Below, 14 crystals of space group Pmmm with their mean nearest-neighbour distance, density and formation energy, each value calculated at the PET-OMat-S level in UPET 0.3.1. Caveat: the calculations say nothing about synthesis. Some of these crystals exist only on paper.

```
crystal      mean nearest-neighbour distance (Å)  density (g/cm³)  formation energy (eV/atom)
Ta2ZnPb                                    2.854           13.851                      0.4276
Ta2ZnGe                                    2.852           12.598                      0.0053
Ta2ZnSn                                    2.842           12.478                      0.1436
Ni5Pt                                      2.466           11.555                     -0.0219
MnNi2Pd                                    2.559            9.194                     -0.0589
HfCrGa4                                    2.633            8.459                     -0.0437
ErTiC4                                     1.854            7.717                      0.1208
Al3CoRu2                                   2.542            7.286                     -0.6233
Mg2Co3Ni3C2                                2.041            6.512                     -0.1339
Al4NiCu2Ag                                 2.578            6.056                     -0.2376
MnCrB4                                     1.904            5.495                     -0.3103
Cr3AlB4                                    1.960            5.383                     -0.4359
Nb3Al5                                     2.751            5.200                     -0.3363
YSc2AlN4                                   2.190            4.664                     -1.6177
```

There is a positive tendency between formation energy and density. Where the formation energy is higher, the density is mostly higher too. MnCrB4 and Al3CoRu2 do not fit the tendency. The formation energy of MnCrB4 is higher (-0.3103 eV/atom against -0.6233 eV/atom), while its density is lower (5.495 g/cm³ against 7.286 g/cm³). 3 of the crystals contain tantalum. Their mean density is 12.976 g/cm³, compared with 7.047 g/cm³ for the rest. The substitution series Ta2ZnGe 12.598 g/cm³, Ta2ZnSn 12.478 g/cm³, Ta2ZnPb 13.851 g/cm³ shows no steady direction in density. Of all entries, Ta2ZnPb has the highest density, at 13.851 g/cm³. YSc2AlN4 has the lowest, at 4.664 g/cm³.